# Computed band gap and electron affinity for a set of films with (010) faces

Calculated values (r2SCAN, the unnamed code) of the band gap and electron affinity are tabulated for 9 films with (010) faces. Prior to these calculations, all structures had been relaxed with PBEsol.

| crystal | crystal structure | film | band gap (eV) | electron affinity (eV) |
|---|---|---|---|---|
| SbPO4(010) | P2_1/m | 18.2 Å | 4.088 | 2.925 |
| Zn5TeSe2S2(010) | Imm2 | 4.0 Å | 2.336 | 3.052 |
| Na2CeYSe4(010) | C2/m | 4.2 Å | 0.931 | 3.106 |
| SiO2(010) | Pna2_1 | 7.0 Å | 4.238 | 4.072 |
| GeSn4Te2S3(010) | R3m | 6.2 Å | 0.497 | 4.134 |
| Ta2O5(010) | Pmmn | 19.5 Å | 1.455 | 4.423 |
| PdSeS(010) | Pca2_1 | 5.7 Å | 0.978 | 4.477 |
| In4Te3O3(010) | Cm | 8.3 Å | 1.172 | 4.530 |
| SnO2(010) | Pbca | 4.8 Å | 2.924 | 5.692 |

The electron affinity of SnO2(010), 5.692 eV, is the largest electron affinity in the table. At the other end stands SbPO4(010) with 2.925 eV. Sorting by the band gap gives no clear ordering of the electron affinity.